The electron affinity, minimum direct gap and ionisation energy of films with (100) faces that contain oxygen

The table below holds 12 films with (100) faces that contain oxygen. Its columns give the electron affinity, minimum direct gap and ionisation energy. The values come from calculations with r2SCAN in the unnamed code.

| crystal | crystal structure | film | electron affinity (eV) | minimum direct gap (eV) | ionisation energy (eV) |
|---|---|---|---|---|---|
| Ba2PdO3(100) | Immm | 3.9 Å | 0.926 | 1.3 | 1.7 |
| Pb3O4(100) | Pbam | 17.0 Å | 4.710 | 1.8 | 6.2 |
| TaVO5(100) | Pmn2_1 | 5.6 Å | 4.750 | 2.1 | 6.7 |
| HfSnO4(100) | Cmmm | 6.8 Å | 5.628 | 2.4 | 8.0 |
| WO3(100) | P4/ncc | 7.9 Å | 6.456 | 2.5 | 8.9 |
| ZnAlNO(100) | Pca2_1 | 5.5 Å | 3.059 | 2.6 | 5.6 |
| TiO2(100) | Pbcn | 6.8 Å | 5.172 | 3.0 | 8.1 |
| Mg5Zn2O7(100) | C2/m | 9.4 Å | 2.174 | 3.4 | 4.8 |
| SiGeO4(100) | Cmmm | 9.2 Å | 4.743 | 3.4 | 8.2 |
| SrCaTi2O6(100) | I-42m | 5.4 Å | 2.164 | 3.7 | 5.8 |
| SrHfO3(100) | Pnma | 8.7 Å | 1.941 | 4.1 | 6.0 |
| CaLi2SiO4(100) | I-42m | 7.5 Å | 2.979 | 4.2 | 7.2 |

A larger electron affinity usually means a higher ionisation energy in this table. The link is a tendency, not an exact one. One exception is Pb3O4(100) against CaLi2SiO4(100). Pb3O4(100) has the larger electron affinity (4.710 eV against 2.979 eV). Yet its ionisation energy is lower: 6.2 eV against 7.2 eV. The range of the ionisation energy runs from 1.7 eV for Ba2PdO3(100) to 8.9 eV for WO3(100).